This entry holds the change in volume per atom and distance to the site's neighbours of 12 point defects in crystals that contain lead, as calculated with PBEsol in the unnamed code.

\begin{tabular}{lrrrr}
\hline
crystal & crystal structure & defect & change in volume (\%) & mean distance to neighbours (Å) \\
\hline
Sn3Pb3Se5S & P3m1 & Bi-doped, cell of 48 atoms & 1.01 & 2.9127 \\
Ac2ZnPb & Heusler & La-doped, cell of 32 atoms & -0.69 & 3.4013 \\
Ta3Pb & Pm-3n & Zr-doped, cell of 32 atoms & 0.69 & 3.1201 \\
ZrTi2Pb3O9 & Pmm2 & N-doped, cell of 30 atoms & -0.05 & 2.0830 \\
PbTiO3 & P4mm & Sn-doped, cell of 40 atoms & 1.17 & 2.5938 \\
Pb4TeS3 & Amm2 & I-doped, cell of 32 atoms & 0.62 & 3.2399 \\
PbO2 & P4\_2/mnm & C-doped, cell of 24 atoms & 2.28 & 2.2690 \\
PbS & rock salt & 3.7\% Ir & -1.67 & 2.4231 \\
HfPbO3 & Pbam & Sb-doped, cell of 40 atoms & 0.07 & 2.4476 \\
Sn2Pb5Se3S4 & Imm2 & 12.5\% P & -0.68 & 2.8594 \\
SnPb4Se5 & R-3m & Au-doped, cell of 30 atoms & -1.46 & 2.9091 \\
MgPbTeSe & R3m & Bi-doped, cell of 28 atoms & -0.01 & 3.0888 \\
\hline
\end{tabular}

Knowing the distance to the site's neighbours of a crystal here says little about its change in volume per atom. Of all entries, La-doped Ac2ZnPb shows the largest distance to the site's neighbours (3.4013 Å) and N-doped ZrTi2Pb3O9 the smallest (2.0830 Å).